# A table of band gap and mean nearest-neighbour distance for crystals that contain sulfur

For each of 14 crystals that contain sulfur, we calculated the band gap and mean nearest-neighbour distance with r2SCAN-L, using VASP 6.6.1, and the results are collected in the table below.

\begin{tabular}{lrrr}
\hline
crystal & structure & band gap (eV) & mean nearest-neighbour distance (Å) \\
\hline
MgS & R3m & 3.97 & 2.4344 \\
MgS & P6\_3mc & 3.96 & 2.4354 \\
MgS & NiAs type & 3.91 & 2.5886 \\
AgCSN & R3m & 2.40 & 1.5485 \\
Ga2SiS & I-42d & 1.57 & 2.3932 \\
AlCd2AgS4 & I-42m & 1.56 & 2.3682 \\
Zn4CdSe3S2 & I-4m2 & 1.52 & 2.4182 \\
PbS & rock salt & 0.71 & 2.9904 \\
Cd3TeS2 & P3m1 & 0.19 & 2.5977 \\
Cu3AsSe2S2 & Cmm2 & 0.00 & 2.3158 \\
AlS & rock salt & 0.00 & 2.5752 \\
ZnS & rock salt & 0.00 & 2.5386 \\
TiS2 & Fd-3m & 0.00 & 2.4240 \\
Zr2S & P6\_3/mmc & 0.00 & 2.6571 \\
\hline
\end{tabular}

If we separate out the 3 crystals that contain magnesium, their band gap averages 3.95 eV, against 0.72 eV for the others. In this table the band gap and the mean nearest-neighbour distance show no clear relation to each other.